Values of net spin moment per atom, density and mean nearest-neighbour distance in a set of crystals that contain barium

The table lists the net spin moment per atom, density and mean nearest-neighbour distance of 17 crystals that contain barium, calculated with PBE in VASP.

| crystal | structure | net moment per atom (μB) | density (g/cm³) | mean nearest-neighbour distance (Å) |
|---|---|---|---|---|
| BaCo2Bi2O | P4/mmm | 0.55 | 8.395 | 2.53 |
| BaRu2PbO6 | I-42m | 0.38 | 8.253 | 2.15 |
| BaCr2Bi2O | P4/mmm | 0.99 | 7.831 | 2.61 |
| BaFeHgAs2 | I-4m2 | 0.00 | 7.408 | 2.83 |
| Ba2TiTaO6 | P4/mmm | 0.02 | 7.276 | 2.19 |
| Ba2TiRuO6 | P4/mmm | 0.07 | 6.581 | 2.17 |
| BaSrRuSnO6 | I-4 | 0.20 | 6.563 | 2.16 |
| BaLaMn2Sb4 | I4mm | 0.00 | 6.416 | 3.01 |
| Ba2NbCoO6 | P4/mmm | 0.30 | 6.336 | 2.16 |
| BaV2PbSe6 | P-6m2 | 0.17 | 6.181 | 2.70 |
| Ba3V2O7 | I4/mmm | 0.16 | 6.175 | 2.16 |
| BaSrMnCoO5 | Pmmm | 0.65 | 5.848 | 2.10 |
| BaZrFe2O6 | R3 | 0.00 | 5.706 | 2.04 |
| Ba2NdIn | Heusler | 1.11 | 5.351 | 3.77 |
| BaTi3O6 | P4/mmm | 0.17 | 5.146 | 2.09 |
| BaMnGe | P4/nmm | 0.00 | 4.957 | 2.83 |
| Ba2MnS3 | P-6 | 0.83 | 3.207 | 2.58 |

The table shows no clear relation between density and net spin moment per atom.